### Net spin moment per atom and band gap of crystals of space group C2

Calculated with PBEsol in GPAW 26.7.0: net spin moment per atom and band gap for 6 crystals of space group C2. Before these runs, each structure was relaxed with PBE. Mean atomic mass is not a calculated result. It follows from the formula.

| crystal | net moment per atom (μB) | band gap (eV) | mean atomic mass (u) |
|---|---|---|---|
| CoCu2SnSe4 | 0.00 | 0.0 | 77.58 |
| K2FeCoSe4 | 0.13 | 0.0 | 63.61 |
| NaFeP2S7 | 0.09 | 0.0 | 33.20 |
| NaCrP2S7 | 0.27 | 1.1 | 32.85 |
| LiFeAs2O7 | 0.45 | 0.6 | 29.51 |
| AlFeN2O8 | 0.42 | 0.4 | 19.90 |

LiFeAs2O7 has the largest net spin moment per atom at 0.45 μB. CoCu2SnSe4 has the smallest net spin moment per atom at 0.00 μB. A larger net spin moment per atom generally goes with a lower mean atomic mass here, though not in every case. Compare K2FeCoSe4 and NaFeP2S7. K2FeCoSe4 has a larger net spin moment per atom (0.13 μB vs 0.09 μB), but its mean atomic mass is higher: 63.61 u vs 33.20 u.